### Calculated density of states near the Fermi level and volume per atom of crystals of three elements

Calculated values of density of states near the Fermi level and volume per atom follow for 12 crystals of three elements. Method: MS-B86bl. Program: VASP. Unlike the other columns, mean atomic mass follows from the formula alone.

```
crystal	structure	DOS within 0.2 eV of the Fermi level (states/eV per atom)	mean atomic mass (u)	volume per atom (Å³)
ZrZnNi4	F-43m	0.63	65	12.621
ZrNi4Sn	F-43m	0.84	74	13.465
SiSnAs2	I-42d	0.08	74	24.057
ZrNi4Cu	F-43m	0.56	65	12.338
ZrHfAl4	F-43m	0.34	63	17.533
TaNbN2	P-3m1	0.26	75	10.786
Zr2AlN	R-3m	0.36	56	16.524
HfNiGe	P6_3mc	0.24	103	15.318
NbW2Si6	C222	0.24	70	13.719
Ca2CuO3	Immm	0.12	32	12.963
Hf2AlN	R-3m	0.33	99	15.701
Y6Al2N	Fm-3m	0.79	67	24.948
```

No clear pattern links the volume per atom to the density of states near the Fermi level among these crystals. Among the crystals, the 4 that contain aluminium average 18.677 Å³ in volume per atom. The others average 14.408 Å³.